For 10 crystals that contain antimony, the mean nearest-neighbour distance, formation energy and density listed here were obtained from calculations with PBE, carried out in the unnamed plane-wave code. The column of mean atomic mass is derived from the chemical formulae rather than from the calculations.

| crystal | structure | mean atomic mass (u) | mean nearest-neighbour distance (Å) | formation energy (eV/atom) | density (g/cm³) |
|---|---|---|---|---|---|
| InAu2Sb | P2_1/m | 157.63 | 2.84 | -0.1184 | 11.3 |
| LaOs4Sb12 | Im-3 | 138.88 | 2.70 | -0.1775 | 9.4 |
| YOs4Sb12 | Im-3 | 135.94 | 2.70 | -0.1003 | 9.2 |
| SrOs4Sb12 | Im-3 | 135.86 | 2.71 | -0.1267 | 9.1 |
| Al2GaInSb4 | Cm | 90.69 | 2.71 | -0.1369 | 4.8 |
| Sr4Sn2BiSbP4 | I4mm | 86.88 | 2.69 | -0.7220 | 4.9 |
| Al2Ga8Sb6As3P | P1 | 79.90 | 2.54 | -0.2311 | 4.9 |
| SbAs6P5 | Cm | 60.51 | 2.44 | 0.0593 | 4.2 |
| FeSbO4 | I-4m2 | 40.27 | 2.00 | -1.2694 | 5.2 |
| NaCa2Sb3O10 | P4/mmm | 39.28 | 2.09 | -1.7015 | 4.5 |

As a rule, the mean atomic mass and the density rise together in this table, although individual crystals may depart from this. An exception is found in Al2GaInSb4 and FeSbO4. The mean atomic mass of Al2GaInSb4 is higher (90.69 u against 40.27 u), but its density, at 4.8 g/cm³, is lower than that of FeSbO4, at 5.2 g/cm³. Although its atoms are heavier, Al2GaInSb4 is the less dense of the two, because they take up more room: 31.6 Å³ per atom against 12.8 Å³ for FeSbO4. Of the crystals listed, 3 contain osmium. Their mean density is 9.2 g/cm³, compared with 5.7 g/cm³ for the others. The values of density lie between 4.2 g/cm³, found for SbAs6P5, and 11.3 g/cm³, found for InAu2Sb.